Surface energy, mean nearest-neighbour distance and band gap for films that contain selenium

The surface energy, mean nearest-neighbour distance and band gap given here for 8 films that contain selenium come from r2SCAN calculations in GPAW.

```
crystal	crystal structure	film	surface energy (J/m²)	mean nearest-neighbour distance (Å)	band gap (eV)
SnSe(110)	rock salt	6.3 Å	0.512	2.91	0.00
HfSiSe(100)	P4/nmm	9.0 Å	1.697	2.65	0.00
HfSe(11-20)	WC type	5.2 Å	1.421	2.70	0.00
NiSe(10-10)	NiAs type	6.3 Å	0.457	2.43	0.00
SnPb2Te2Se(11-20)	P-3m1	8.9 Å	0.260	2.91	0.94
PbSe(001)	rock salt	6.2 Å	0.162	2.79	1.65
BaSe(001)	rock salt	16.7 Å	0.339	3.29	2.27
CaSe(001)	rock salt	11.8 Å	0.443	2.94	2.69
```

The mean nearest-neighbour distance mostly follows the band gap, being larger in crystals whose band gap is larger. The tendency fails for PbSe(001) compared with SnSe(110): band gap 1.65 eV against 0.00 eV, yet mean nearest-neighbour distance 2.79 Å against 2.91 Å, so its mean nearest-neighbour distance is smaller despite its larger band gap.